# Crystals of three elements compared by volume per atom and density

PET-OMat-S calculations in UPET gave the volume per atom and density listed here for 10 crystals of three elements. Unlike the other columns, the mean atomic mass is fixed by the formula.

```
crystal           volume per atom (Å³)  density (g/cm³)  mean atomic mass (u)
LiFeS2 (C2/m)                     14.3              3.7                 31.73
Ga2PCl (R-3m)                     20.5              4.2                 51.47
TiVO4 (C2/c)                      10.5              4.3                 27.13
Si3GeO8 (P2/m)                     8.5              4.7                 23.74
Ni2BC (Cc)                         8.3              7.0                 35.05
GaCuTe2 (P4/mmm)                  23.1              7.0                 97.12
VMoGe4 (Pmc2_1)                   15.8              7.7                 72.90
Pd6Si2Ge (P-62m)                  14.8              9.6                 85.26
Ta3Si2Ge4 (C222)                  15.9             10.3                 98.84
Ta4WC5 (R-3m)                     11.1             14.5                 96.77
```

Broadly, mean atomic mass and volume per atom rise together, so a higher mean atomic mass usually means a larger volume per atom. Ta4WC5 goes against this: its mean atomic mass is higher than that of Ga2PCl (96.77 u against 51.47 u), yet its volume per atom is smaller (11.1 Å³ against 20.5 Å³). A further exception concerns Ni2BC and TiVO4. Although the mean atomic mass of Ni2BC is higher (35.05 u against 27.13 u), its volume per atom is smaller (8.3 Å³ against 10.5 Å³).